Volume per atom and density across crystals of space group Fd-3m

What follows are the calculated volume per atom and density of 9 crystals of space group Fd-3m. The method was PET-OMat-S, and the program was UPET. The mean atomic mass needs no simulation. Each formula determines it.

| crystal | volume per atom (Å³) | mean atomic mass (u) | density (g/cm³) |
|---|---|---|---|
| LiNiO2 | 8.66 | 24.4 | 4.7 |
| TiO2 | 24.79 | 26.6 | 1.8 |
| CuO2 | 11.53 | 31.8 | 4.6 |
| In2Si2O7 | 9.88 | 36.2 | 6.1 |
| Zn2Re2O7 | 11.92 | 55.9 | 7.8 |
| Cd2Re2O7 | 12.69 | 64.5 | 8.4 |
| Hg2Re2O7 | 13.11 | 80.5 | 10.2 |
| LiPb | 25.71 | 107.1 | 6.9 |
| SnTe2 | 33.17 | 124.6 | 6.2 |

SnTe2 has the largest volume per atom in the table. The smallest belongs to LiNiO2. As a rule, the volume per atom is larger where the mean atomic mass is higher. Compare Zn2Re2O7 with TiO2. The mean atomic mass is 55.9 u for Zn2Re2O7 and 26.6 u for TiO2. The volume per atom is 11.92 Å³ for Zn2Re2O7 and 24.79 Å³ for TiO2. So Zn2Re2O7 has the higher mean atomic mass but the smaller volume per atom.